The following table holds the change in volume per atom and distance to the site's neighbours of 17 sulfur-doped crystals. All values come from calculations with PBEsol in VASP.

| crystal | crystal structure | defect | change in volume (%) | mean distance to neighbours (Å) |
|---|---|---|---|---|
| Hf4CN3 | Pm-3m | S-doped, cell of 32 atoms | 2.53 | 2.4226 |
| GaIn3N4 | P3m1 | S-doped, cell of 32 atoms | 3.66 | 2.3832 |
| GaInAs2 | R3m | S-doped, cell of 28 atoms | 0.10 | 2.5716 |
| Si3Sn3N8 | P-6 | S-doped, cell of 28 atoms | 6.56 | 2.1654 |
| Mg2PCl | P-6m2 | S-doped, cell of 32 atoms | −0.01 | 2.4746 |
| TaNb2N3 | Cm | S-doped, cell of 36 atoms | 2.35 | 2.3327 |
| AlInAsP | R3m | S-doped, +3% biaxial strain in the (0001) plane, cell of 28 atoms | 0.01 | 2.5975 |
| YBi2ClO4 | P4/mmm | S-doped, cell of 32 atoms | −0.94 | 3.5198 |
| Na9Sb2P | Immm | S-doped, cell of 24 atoms | −0.55 | 3.4224 |
| K3Ag3As2 | R-3m | S-doped, cell of 32 atoms | −0.89 | 2.4630 |
| Al4SbAsP2 | Pmm2 | S-doped, cell of 32 atoms | −1.20 | 2.4446 |
| Ge3N4 | P31c | S-doped, cell of 28 atoms | 2.81 | 2.3408 |
| Al3InAs4 | P-43m | S-doped, cell of 32 atoms | −0.66 | 2.5011 |
| CaWO4 | I4_1/a | S-doped, cell of 24 atoms | 5.66 | 2.2069 |
| AlGa3In2Sb6 | P3m1 | S-doped, cell of 36 atoms | −0.85 | 2.5578 |
| AlInSbP | P-4m2 | S-doped, cell of 32 atoms | 0.24 | 2.4961 |
| B3PN2 | Cm | S-doped, cell of 36 atoms | 3.45 | 1.8896 |

The change in volume per atom spans from −1.20 % for S-doped Al4SbAsP2 to 6.56 % for S-doped Si3Sn3N8. Crystals with a larger distance to the site's neighbours mostly have a smaller change in volume per atom. A comparison of S-doped AlInAsP and S-doped Al4SbAsP2 runs against this tendency. S-doped AlInAsP has the larger distance to the site's neighbours of the two (2.5975 Å against 2.4446 Å), while its change in volume per atom (0.01 %) is larger than that of S-doped Al4SbAsP2 (−1.20 %). S-doped GaInAs2 and S-doped K3Ag3As2 also depart from the tendency. S-doped GaInAs2 has the larger distance to the site's neighbours of the two, at 2.5716 Å against 2.4630 Å, yet its change in volume per atom of 0.10 % is larger than the −0.89 % of S-doped K3Ag3As2. S-doped Hf4CN3 and S-doped K3Ag3As2 have nearly the same distance to the site's neighbours (2.4226 Å and 2.4630 Å), but clearly different values of the change in volume per atom (2.53 % and −0.89 %). For the 6 crystals that contain nitrogen, the mean change in volume per atom is 3.56 %, compared with 0.08 % for the rest.